Maximum shift of a host atom, defect formation energy and outward shift of the neighbours in point defects in crystals that contain oxygen from calculations

I calculated the maximum shift of a host atom, defect formation energy and outward shift of the neighbours of 10 point defects in crystals that contain oxygen with SevenNet-0. The program used was SevenNet. The results are collected in the table.

```
crystal     crystal structure                                             defect  max. shift of a host atom (Å)  defect formation energy (eV)  mean outward shift of neighbours (Å)
Mg3Zn2CdO6               P3m1         Mg vacancy (site 3 of 3), cell of 35 atoms                           0.60                          7.60                                 0.402
ZrHfSiGeO8              I-4m2         O vacancy (next to 1 Ge), cell of 35 atoms                           0.47                          3.75                                −0.385
TiNbPb2O6              P4/mmm         O vacancy (next to 2 Nb), cell of 29 atoms                           0.32                          4.82                                −0.035
InCuO2               P6_3/mmc                       In vacancy, cell of 31 atoms                           0.31                          5.67                                 0.213
Zn4SO3                  P-43m                        O vacancy, cell of 31 atoms                           0.29                          3.81                                −0.050
Li2SiO3                Cmc2_1                       Li vacancy, cell of 47 atoms                           0.27                          4.68                                 0.168
MgAl2O4                  Imma  Mg-on-Al antisite (4-fold site), cell of 28 atoms                           0.13                          2.83                                 0.121
MgZnSnO4                 Imma                Mg-on-Sn antisite, cell of 28 atoms                           0.12                          0.99                                 0.023
Mg2ZnO3                  P2/m  Zn-on-Mg antisite (site 3 of 3), cell of 48 atoms                           0.03                          2.76                                 0.032
TaNb2BiO10               Amm2  Ta-on-Nb antisite (site 2 of 2), cell of 28 atoms                           0.03                         −1.06                                −0.012
```

Most crystals with a higher defect formation energy also show a larger maximum shift of a host atom. This does not have to hold for every pair. Comparing the In vacancy in InCuO2 and the O vacancy in ZrHfSiGeO8 shows an exception. The defect formation energy is higher for the In vacancy in InCuO2 (5.67 eV) than for the O vacancy in ZrHfSiGeO8 (3.75 eV). The maximum shift of a host atom, however, is smaller for the In vacancy in InCuO2 (0.31 Å) than for the O vacancy in ZrHfSiGeO8 (0.47 Å). Among these crystals, the defect formation energy is highest for the Mg vacancy in Mg3Zn2CdO6, with 7.60 eV. It is lowest for the Ta-on-Nb antisite in TaNb2BiO10, with −1.06 eV.